**Computed Young's modulus and minimum optical phonon frequency, crystals that contain magnesium**

This table holds Young's modulus and minimum optical phonon frequency of 12 crystals that contain magnesium, each computed with PET-OMat-S using UPET 0.3.1.

```
crystal,structure,Young's modulus (GPa),min. optical phonon at Γ (cm⁻¹)
Mg2HgTe2S,P3m1,38,28.09
MgHgS2,P3m1,49,52.76
MgHgS2,P4/mmm,82,64.99
Mg4TeSe3,P-43m,38,65.27
Mg4ZnCdO6,P-3m1,190,71.87
MgAl2Se2S2,C2,52,86.31
Mg2PCl,P-6m2,44,96.57
MgO,P4_2/mnm,107,101.27
LuYMgAl,F-43m,84,126.04
Mg3BN3,P4/mmm,141,149.27
MgCo4S6,R-3,149,154.72
MgTiO3,R3c,192,225.74
```

The minimum optical phonon frequency is highest for MgTiO3 and lowest for Mg2HgTe2S, at 225.74 cm⁻¹ and 28.09 cm⁻¹. Where the Young's modulus is higher, the minimum optical phonon frequency is higher in most cases. Not every pair follows this. For Mg4ZnCdO6 the Young's modulus is 190 GPa, for LuYMgAl it is 84 GPa, yet the minimum optical phonon frequency of Mg4ZnCdO6, at 71.87 cm⁻¹, is lower than the 126.04 cm⁻¹ of LuYMgAl. The Young's modulus of Mg4ZnCdO6 is 190 GPa, that of MgTiO3 is 192 GPa, nearly the same. The minimum optical phonon frequency is 71.87 cm⁻¹ for Mg4ZnCdO6 but 225.74 cm⁻¹ for MgTiO3.